## Gap between filled and empty levels and maximum atomic spin moment of point defects in crystals that contain germanium

The following table gives calculated values of gap between filled and empty levels and maximum atomic spin moment for 9 point defects in crystals that contain germanium. All calculations used HSE06 and were run in VASP. Before the calculations, each structure was relaxed using r2SCAN.

```
crystal,crystal structure,defect,gap between filled and empty levels (eV),max. spin moment of an atom (μB)
MgGeO3,R-3,"Mn-doped, cell of 40 atoms",3.937,4.56
Ge2SnN4,Cc,12.5% Fe,1.084,3.95
Si3GeO8,Immm,"Fe-doped, cell of 36 atoms",2.098,1.85
SiGe3O8,C2,"Ge vacancy (site 2 of 2), cell of 23 atoms",2.574,0.86
Ge3N4,P6_3/m,8.33% Ag,1.380,0.55
Si2GeN4,R3m,"C-doped, cell of 28 atoms",0.000,0.35
GeO2,Pbcn,"In-doped, cell of 24 atoms",0.352,0.27
Si5GeN8,Pm,"N vacancy (site 2 of 8), cell of 27 atoms",1.186,0.23
MgGeP2,I-42d,"Bi-doped, cell of 40 atoms",0.216,0.20
```

Reading down the gap between filled and empty levels column, the largest value is that of Mn-doped MgGeO3, 3.937 eV, and the smallest value is that of C-doped Si2GeN4, 0.000 eV. Crystals with a larger maximum atomic spin moment tend to have a larger gap between filled and empty levels as well. An exception: Ge2SnN4 with 12.5% Fe has a larger maximum atomic spin moment than the Ge vacancy in SiGe3O8 (3.95 μB and 0.86 μB), but the gap between filled and empty levels of Ge2SnN4 with 12.5% Fe, 1.084 eV, is smaller than that of the Ge vacancy in SiGe3O8, 2.574 eV. The mean gap between filled and empty levels is 2.240 eV over the 4 crystals that contain oxygen and 0.773 eV over the rest.